Antimony-doped crystals, distance to the site's neighbours and change in volume per atom

This entry collects 11 antimony-doped crystals. For each one I list the distance to the site's neighbours and change in volume per atom, calculated in VASP at the PBE level.

```
crystal    crystal structure                                                                defect  mean distance to neighbours (Å)  change in volume (%)
ScTaPb2O6               Amm2                                            Sb-doped, cell of 30 atoms                            2.050                -0.717
HfSn3O8                 Cmmm                                            Sb-doped, cell of 24 atoms                            2.111                 1.286
Cd3Hg2Te5                R3m                                            Sb-doped, cell of 30 atoms                            2.787                -0.316
FeTe2                   Pnnm                                            Sb-doped, cell of 24 atoms                            2.583                -0.384
SiSn3O8                 Cmmm                                            Sb-doped, cell of 24 atoms                            2.089                 1.574
Si7Sn                  P-43m                                            Sb-doped, cell of 32 atoms                            2.588                -0.347
MgGeN2                  P3m1  Sb-doped, −0.5% biaxial strain in the (0001) plane, cell of 36 atoms                            1.946                 0.753
Si4SnC5                  R3m                                            Sb-doped, cell of 30 atoms                            2.190                 3.350
In4AsP3                  R3m                                            Sb-doped, cell of 32 atoms                            2.772                 1.534
ZnS                   P6_3mc                                            Sb-doped, cell of 48 atoms                            2.578                 1.857
LaRuSi                P4/nmm                                            Sb-doped, cell of 24 atoms                            2.674                 2.013
```

Sorting by the change in volume per atom does not bring the distance to the site's neighbours into any recognisable order. Averaged over the 3 crystals that contain oxygen, the distance to the site's neighbours is 2.083 Å. For the rest it is 2.515 Å. Of all rows, Sb-doped Cd3Hg2Te5 shows the largest distance to the site's neighbours, at 2.787 Å. The smallest distance to the site's neighbours belongs to Sb-doped MgGeN2, at 1.946 Å.